This memo covers 11 crystals of space group P2_13 that contain platinum. Their density, formation energy and lattice parameter a come from PET-OMat-S calculations run in UPET and are given in the table that follows.

```
crystal	density (g/cm³)	formation energy (eV/atom)	a (Å)
BaPtSi	7.84	-0.880	6.73
BaPtGe	8.31	-0.847	6.87
BaPtP	8.33	-1.088	6.62
BaPtAs	8.49	-0.983	6.83
BaPtBi	9.03	-0.710	7.36
PtSnSe	10.12	-0.552	6.37
MgPt	11.06	-0.712	5.09
PtSi	12.06	-0.444	4.97
AlPt	12.44	-1.051	4.91
PtGe	13.18	-0.287	5.13
ZnPt	14.40	-0.456	4.93
```

The table shows an inverse tendency between lattice parameter a and density. A larger lattice parameter a mostly comes with a lower density. BaPtBi and BaPtSi go against this tendency. The lattice parameter a of BaPtBi (7.36 Å) is larger than that of BaPtSi (6.73 Å), yet its density (9.03 g/cm³) is higher than the density of BaPtSi (7.84 g/cm³). The 5 crystals that contain barium have a mean lattice parameter a of 6.88 Å. The others average 5.23 Å. Of the crystals listed, BaPtBi has the largest lattice parameter a (7.36 Å) and AlPt has the smallest lattice parameter a (4.91 Å).